## A survey of elastic constant C44 and Grüneisen parameter in crystals with the half-Heusler structure

For 6 crystals with the half-Heusler structure we collect here the elastic constant C44 and Grüneisen parameter, obtained from calculations with r2SCAN in VASP 6.6.1.

```
crystal,C44 (GPa),Grüneisen parameter at 300 K
InNiBi,22,2.15
InNiSb,33,2.07
InNiSn,42,1.97
PtIrSi,67,1.96
PtRhSi,56,1.93
CoPtSi,64,1.75
```

As a rule, crystals with a higher elastic constant C44 tend to have a smaller Grüneisen parameter, though the tendency is not strict. Compare PtIrSi with PtRhSi. Although PtIrSi has the higher elastic constant C44 (67 GPa versus 56 GPa), its Grüneisen parameter of 1.96 is larger than that of PtRhSi, which is 1.93. The Grüneisen parameter spans a range from 1.75 for CoPtSi to 2.15 for InNiBi.